# Crystals of space group I4/mmm that contain phosphorus: volume per atom and formation energy

This table lists the volume per atom and formation energy of 16 crystals of space group I4/mmm that contain phosphorus, calculated with PBE in VASP. Mean atomic masses are included for reference. They follow from the formula of each crystal.

| crystal | volume per atom (Å³) | formation energy (eV/atom) | mean atomic mass (u) |
|---|---|---|---|
| TaP2 | 14.4 | -0.498 | 81.0 |
| Ca2Co3P4 | 15.5 | -0.743 | 42.3 |
| CaFe2P2 | 14.6 | -0.861 | 42.7 |
| Sr4P2O | 26.8 | -1.552 | 61.2 |
| Sc2Ga2PN3 | 12.8 | -0.657 | 37.8 |
| Si2P2O | 19.4 | -0.666 | 26.8 |
| CaAg2P2 | 19.4 | -0.395 | 63.6 |
| Zr4Cr4Si5P2 | 14.8 | -0.714 | 51.7 |
| La2Ni2Cu4P5 | 15.5 | -0.708 | 61.9 |
| Mg4Cd2P2ICl5 | 23.0 | -1.041 | 49.2 |
| Ca2Fe6P5 | 13.9 | -0.721 | 43.9 |
| Ca2Mn6P5 | 14.9 | -0.685 | 43.4 |
| YNi2P2 | 14.2 | -1.035 | 53.6 |
| Ca2Cr6P5 | 15.4 | -0.533 | 42.1 |
| Sr2Ni4Cu2P5 | 15.2 | -0.618 | 53.2 |
| Sc2Ga2P3N | 16.6 | -0.662 | 42.0 |

The volume per atom ranges from 12.8 Å³ for Sc2Ga2PN3 to 26.8 Å³ for Sr4P2O. The values of the formation energy and of the volume per atom appear unrelated across these crystals. Sc2Ga2PN3 and Si2P2O differ little in the formation energy, at -0.657 eV/atom and -0.666 eV/atom, but their volume per atom, 12.8 Å³ and 19.4 Å³, is distinctly different.